Below are density of states near the Fermi level and maximum atomic spin moment of 7 point defects in crystals that contain titanium, calculated with PBEsol using GPAW.

\begin{tabular}{lrrrr}
\hline
crystal & crystal structure & defect & DOS within 0.4 eV of the Fermi level (states/eV per atom) & max. spin moment of an atom (μB) \\
\hline
TiAu2 & I4/mmm & Nb-doped, cell of 27 atoms & 0.713 & 0.28 \\
TiFeH2 & Cmmm & 25\% Al & 0.555 & 1.12 \\
TiVTe4 & – & Sb-doped, sheet, cell of 36 atoms & 0.639 & 1.27 \\
TiNbCo4 & F-43m & Sn-doped, cell of 24 atoms & 1.417 & 0.39 \\
Ti3Fe5 & Im-3m & 16.7\% Co & 0.721 & 2.35 \\
NaTiBrN & R3m & 25\% S & 0.504 & 0.39 \\
TiTaC2 & R-3m & Mn-doped, cell of 28 atoms & 0.324 & 1.92 \\
\hline
\end{tabular}

Sn-doped TiNbCo4 tops the table in density of states near the Fermi level with 1.417 states/eV per atom, while Mn-doped TiTaC2 sits at the bottom with 0.324 states/eV per atom. In this set, the density of states near the Fermi level shows no clear trend with the maximum atomic spin moment.